Exercise: maximum atomic spin moment and density of states near the Fermi level for a set of crystals of three elements

Consider the following 7 crystals of three elements. Their maximum atomic spin moment and density of states near the Fermi level were calculated using FLEUR at the LDA (VWN) level, and the results are given in the table. All geometries were taken from earlier relaxations with r2SCAN. Unlike the other columns, the mean atomic mass needs no calculation beyond the formula itself.

```
crystal            max. spin moment of an atom (μB)  DOS within 0.2 eV of the Fermi level (states/eV per atom)  mean atomic mass (u)
Co6NiPd (Pmm2)                                 1.71                                                        1.0                 64.84
CdCo2Ge (Heusler)                              0.12                                                        0.9                 75.73
CdCoO2 (P4/mmm)                                2.57                                                        1.2                 50.84
Co6NiRh (Pmm2)                                 1.72                                                        1.1                 64.40
CaCrO2 (P4/mmm)                                2.27                                                        0.8                 31.02
SrRuO3 (I4/mcm)                                0.75                                                        0.7                 47.34
CoAu3Sn4 (P2/m)                                0.17                                                        0.6                140.59
```

Crystals with a higher mean atomic mass tend, on the whole, to have a smaller maximum atomic spin moment. Compare Co6NiRh with SrRuO3. The mean atomic mass of Co6NiRh is higher (64.40 u against 47.34 u), while its maximum atomic spin moment is larger (1.72 μB against 0.75 μB). The largest maximum atomic spin moment in the table belongs to CdCoO2, at 2.57 μB, and the smallest to CdCo2Ge, at 0.12 μB.